Calculations with r2SCAN in VASP give the distance to the site's neighbours, change in volume per atom and maximum gap near the Fermi level of 20 point defects in crystals that contain gallium, collected in the table.

```
crystal	crystal structure	defect	mean distance to neighbours (Å)	change in volume (%)	max. gap near the Fermi level (eV)
GaN	wurtzite	12.5% Au	2.161	3.7	1.033
GaIn4P5	Imm2	10% Se	2.723	2.7	0.943
Al5GaN6	P31m	16.7% O	1.973	2.7	3.579
AlGa2In3P6	P3m1	Pb-doped, cell of 36 atoms	2.713	2.4	0.505
AlGa3Sb4	P-43m	Sn-doped, cell of 32 atoms	2.853	2.3	0.450
AlGaAsP	Pmm2	Cd-doped, cell of 32 atoms	2.553	1.2	1.426
Al2Ga2SiO8	Cm	6.25% N	1.865	1.1	2.127
AlGaCu2O4	P-3m1	12.5% Mg	1.935	1.1	1.238
Ga2InSb2As	I-4m2	Hf-doped, cell of 30 atoms	2.772	1.0	0.554
AlGa2N3	Immm	6.67% C	2.087	0.9	1.431
GaInP2	Cm	12.5% Sn	2.570	0.9	1.224
Al2GaSb3	P3m1	Hg-doped, cell of 36 atoms	2.776	0.8	0.538
CrGaO3	R3c	12.5% Ge	1.933	0.7	2.262
AlGa3P4	P-4m2	Si-doped, cell of 32 atoms	2.394	0.5	1.488
Al4GaB3P8	Cm	6.25% Si	2.239	0.2	0.895
GaTlTe2	I4/mcm	Ge-doped, cell of 32 atoms	2.724	0.1	0.277
Al4GaSb2As3	Imm2	Si-doped, cell of 30 atoms	2.499	0.0	0.871
AlGa2As3	Cmc2_1	Si-doped, cell of 24 atoms	2.414	0.0	1.142
GaAs	wurtzite	P-doped, cell of 36 atoms	2.384	-1.0	1.032
GaAlP2	P3m1	N-doped, cell of 36 atoms	2.047	-3.0	1.349
```

With 2.853 Å, Sn-doped AlGa3Sb4 shows the largest distance to the site's neighbours. Al2Ga2SiO8 with 6.25% N shows the smallest, with 1.865 Å. A larger maximum gap near the Fermi level mostly goes with a smaller distance to the site's neighbours. Cd-doped AlGaAsP departs from this trend: its maximum gap near the Fermi level of 1.426 eV exceeds the 1.033 eV of GaN with 12.5% Au, yet its distance to the site's neighbours of 2.553 Å is larger than the 2.161 Å of GaN with 12.5% Au. AlGaCu2O4 with 12.5% Mg (maximum gap near the Fermi level 1.238 eV, distance to the site's neighbours 1.935 Å) and GaInP2 with 12.5% Sn (maximum gap near the Fermi level 1.224 eV, distance to the site's neighbours 2.570 Å) match in maximum gap near the Fermi level but not in distance to the site's neighbours.